Elastic constant C11 and volume per atom calculated for crystals of three elements

For each of 9 crystals of three elements, the following table gives the elastic constant C11 and volume per atom as calculated with PET-OMat-S in UPET 0.3.1.

| crystal | structure | C11 (GPa) | volume per atom (Å³) |
|---|---|---|---|
| AlCoAg2 | R-3m | 162.61 | 15.62 |
| V8Co3Ni | Pm-3m | 185.27 | 14.25 |
| Sr2Zn5Cd5 | P-6m2 | 55.31 | 22.74 |
| CuAg2O2 | R-3m | 173.90 | 12.47 |
| TiSiO4 | F-43m | 134.69 | 20.97 |
| Mg2AsI | R3m | 54.15 | 33.13 |
| Cu3SbTe4 | I-42m | 64.78 | 28.56 |
| Al3Ni4Pt | Im-3m | 173.44 | 12.40 |
| TaNbO4 | P-42_1m | 285.40 | 12.12 |

Moving to entries with a higher elastic constant C11, one usually finds that the volume per atom is smaller. An exception is V8Co3Ni: its elastic constant C11 (185.27 GPa) is higher than that of Al3Ni4Pt (173.44 GPa), yet its volume per atom, 14.25 Å³, is larger than that of Al3Ni4Pt (12.40 Å³). Among these crystals, Mg2AsI has the largest volume per atom, 33.13 Å³, and TaNbO4 the smallest volume per atom, 12.12 Å³.